This table lists the shear modulus, elastic constant C11 and maximum zone-centre phonon frequency without LO shift of 17 crystals that contain antimony. All values were calculated with SevenNet-l3i5 in SevenNet.

```
crystal,structure,shear modulus (GPa),C11 (GPa),"max. phonon at Γ, no LO shift (cm⁻¹)"
YSb,rock salt,28.7,144.71,121
Al3SbAs2,I-4m2,27.1,98.76,354
AlCdSbSe,R3m,15.7,65.76,317
TaNb3Zn2Ge4Sb2,I4mm,46.8,246.06,296
In6SbAs2P3,P-4m2,24.3,81.25,318
In2SbAs,P-4m2,16.1,65.65,189
GaHgSbS,R3m,16.4,56.16,274
BSbO4,I4_1/amd,115.6,339.73,915
Al2InSb3,P3m1,15.3,66.60,269
Sc6BiSb,P-6m2,22.1,99.13,206
Al3Ga3SbAs5,P3m1,27.8,98.64,354
Ga5BiSb4,R3m,15.9,45.70,178
VFeCu2Sb2,P4mm,25.7,117.46,244
GaHgSbTe,R3m,13.3,52.76,161
AlBSbAs,R3m,30.8,107.41,574
Al5Sb3As2,I-4m2,21.1,83.66,331
GeSb2S4,R-3m,10.8,83.49,361
```

There is a trend here. As the shear modulus goes up, the elastic constant C11 tends to go up too. Expect some exceptions. Not every pair follows the trend. For GaHgSbS the shear modulus is 16.4 GPa and the elastic constant C11 is 56.16 GPa. For GeSb2S4 they are 10.8 GPa and 83.49 GPa. So GaHgSbS has the higher shear modulus, but its elastic constant C11 is lower. Start with the extremes. BSbO4 has the highest shear modulus in the table, at 115.6 GPa. GeSb2S4 has the lowest, at 10.8 GPa.